## Table of lattice parameter c, basal-plane lattice thermal conductivity at 300 K and volume per atom: crystals of space group I-42m

This table holds calculated lattice parameter c, basal-plane lattice thermal conductivity at 300 K and volume per atom for 11 crystals of space group I-42m. The calculations were done in UPET 0.3.1 at the PET-OMat-S+D3(BJ) level.

| crystal | c (Å) | basal-plane lattice thermal conductivity at 300 K (W/(m K)) | volume per atom (Å³) |
|---|---|---|---|
| NiSi3P4 | 10.28 | 37.7 | 17.035 |
| Al3InP4 | 11.10 | 26.4 | 21.408 |
| Al3InAs4 | 11.54 | 23.0 | 24.037 |
| Al4Sb2AsP | 11.74 | 31.8 | 25.081 |
| ZnCu2GeTe4 | 11.92 | 8.4 | 26.734 |
| MgCu2GeTe4 | 11.91 | 4.1 | 27.834 |
| CdCu2GeTe4 | 11.91 | 3.5 | 28.159 |
| Cu2HgGeTe4 | 11.90 | 2.2 | 28.215 |
| Al3InSb4 | 12.48 | 15.4 | 30.453 |
| AlAgHg2Te4 | 12.52 | 0.7 | 32.484 |
| TlAgHg2Te4 | 13.10 | 0.8 | 34.969 |

The highest basal-plane lattice thermal conductivity at 300 K in the table belongs to NiSi3P4, at 37.7 W/(m K). The lowest belongs to AlAgHg2Te4, at 0.7 W/(m K). Crystals with a higher basal-plane lattice thermal conductivity at 300 K mostly have a smaller volume per atom.

The tendency does not hold for Al3InSb4 and MgCu2GeTe4. With 15.4 W/(m K) against 4.1 W/(m K), Al3InSb4 has the higher basal-plane lattice thermal conductivity at 300 K, but with 30.453 Å³ against 27.834 Å³, its volume per atom is larger. Going down a group in the series Al3InP4 26.4 W/(m K), Al3InAs4 23.0 W/(m K), Al3InSb4 15.4 W/(m K), the basal-plane lattice thermal conductivity at 300 K decreases at every step.